**Calculated volume per atom and density for crystals of space group I4/mmm that contain lanthanum**

This table holds the calculated volume per atom and density of 21 crystals of space group I4/mmm that contain lanthanum. The calculations were done in VASP at the PBE level. The column with the mean atomic mass needs no calculation, since the formula alone determines it.

```
crystal,volume per atom (Å³),density (g/cm³),mean atomic mass (u)
RbLa2Cl2,40.44,3.6,86.84
La3O2,39.58,3.8,89.75
La2GaP3,25.39,4.8,73.41
La3LuO2,35.48,4.9,103.95
La5O,39.88,4.9,118.42
La3N2,29.00,5.1,88.95
La2Y2O,30.22,5.2,94.33
LaO2F2,13.37,5.2,41.78
La4O,33.91,5.6,114.33
La2S,29.32,5.8,103.29
LaGdO2,21.89,6.2,82.04
Yb2LaAl2,28.70,6.2,107.79
La,36.69,6.3,138.91
LaH,18.29,6.4,69.96
La2SnO4,16.62,6.6,65.79
La2LuAs3,27.66,6.8,112.93
LaLu2N3,21.41,6.9,88.48
LaRu2P2,17.79,7.5,80.60
LaNb2N2,14.82,7.9,70.55
La2Hf3O3,22.00,8.1,107.66
LaZn2Re2,18.53,11.5,128.42
```

LaZn2Re2 has the highest density of all entries (11.5 g/cm³), while RbLa2Cl2 has the lowest (3.6 g/cm³). On the whole, a higher density tends to come with a smaller volume per atom.

This does not hold for La2LuAs3 and LaO2F2. The density of La2LuAs3 is higher (6.8 g/cm³ against 5.2 g/cm³), but its volume per atom of 27.66 Å³ is larger than the 13.37 Å³ of LaO2F2. The density of La2LuAs3 is higher than that of LaO2F2, despite its larger volume per atom. Its atoms are heavier on average (112.93 u against 41.78 u), and since density is mean atomic mass divided by volume per atom, this is what decides it. La3N2 and LaO2F2 have nearly the same density (5.1 g/cm³ and 5.2 g/cm³), but clearly different values of the volume per atom: 29.00 Å³ and 13.37 Å³.